# The density and formation energy of crystals that contain indium

This table holds calculated values of the density and formation energy for 14 crystals that contain indium, obtained with PBEsol in VASP. We take the mean atomic mass directly from the formula rather than from the calculations.

```
crystal        structure  density (g/cm³)  formation energy (eV/atom)  mean atomic mass (u)
InAgBi              Imm2            9.954                      0.0924                 143.9
AlInAu2S4         P222_1            6.283                     −0.4390                  83.0
GaInBiP             P3m1            6.264                      0.0648                 106.1
Ga4InSb4P            R3m            5.407                     −0.0885                  91.2
AlGaIn2Sb4         I-42m            5.334                     −0.0817                 101.7
AlGaIn2Sb2As2       Pmm2            5.250                     −0.1518                  90.0
AlGa2In5Sb5P3         Pm            5.204                     −0.1013                  90.1
AlIn7Sb3As2P3         Pm            5.196                     −0.1391                  89.9
In3B2As3P2           R3m            5.163                      0.1417                  65.3
In3AsP2               Pm            5.065                     −0.1963                  80.2
Al3GaInSb5           R3m            4.807                     −0.0902                  87.4
In4CdP4S             R3m            4.772                     −0.2792                  72.8
Al3InC2O2           P3m1            4.200                     −0.8504                  31.5
NaInGeF6           F-43m            3.821                     −2.4184                  36.0
```

- The table shows a general tendency for the mean atomic mass to increase along with the density, although not in every case.
- The tendency does not hold for AlInAu2S4 and AlGa2In5Sb5P3. With 6.283 g/cm³ against 5.204 g/cm³, AlInAu2S4 has the higher density, yet its mean atomic mass is lower: 83.0 u against 90.1 u.
- Heavier atoms alone would make AlGa2In5Sb5P3 denser than AlInAu2S4. The larger room they take up, 28.8 Å³ per atom compared with 21.9 Å³, reverses this and makes AlGa2In5Sb5P3 the less dense of the two.
- InAgBi has the highest density in the table, 9.954 g/cm³, and NaInGeF6 has the lowest, 3.821 g/cm³.